This page gives calculated densities of states near the Fermi level for 19 crystals that contain nitrogen. The calculations were done in GPAW 26.7.0 at the PBE level. The mean atomic mass is simply derived from the formula, so it does not depend on the calculations.

```
crystal,mean atomic mass (u),DOS within 0.2 eV of the Fermi level (states/eV per atom)
ZrHf2C2N (P3m1),81.0,0.169
Zr2CN (P4/mmm),52.1,0.255
Cu2NF (P-4m2),40.0,0.338
ZrCrN2 (P4/mmm),42.8,0.363
ZrNb4N5 (Immm),53.3,0.367
Zr2NbN3 (Immm),52.9,0.369
HfTi2N3 (I4/mmm),52.7,0.373
ScSn3N4 (Pm-3m),57.1,0.376
ZrTiNbN3 (Imm2),45.7,0.404
ZrHfNb3CN4 (Imm2),61.6,0.415
TaWN2 (P-3m1),98.2,0.416
TaNbCN (Cm),75.0,0.528
ZrMo4N5 (Immm),54.5,0.536
Ti2Mo2CN3 (Pmm2),42.7,0.568
TaNbN (P4/nmm),96.0,0.570
HfRuN2 (P-6m2),76.9,0.715
VWN2 (P4/mmm),65.7,0.729
Mn3ZnN (Pm-3m),48.8,0.800
V4N (Pm-3m),43.6,1.292
```

In this table the density of states near the Fermi level and the mean atomic mass do not seem to be related in any clear way.

Keep in mind that these calculations say nothing about whether every crystal here can be made. Some are known only on paper.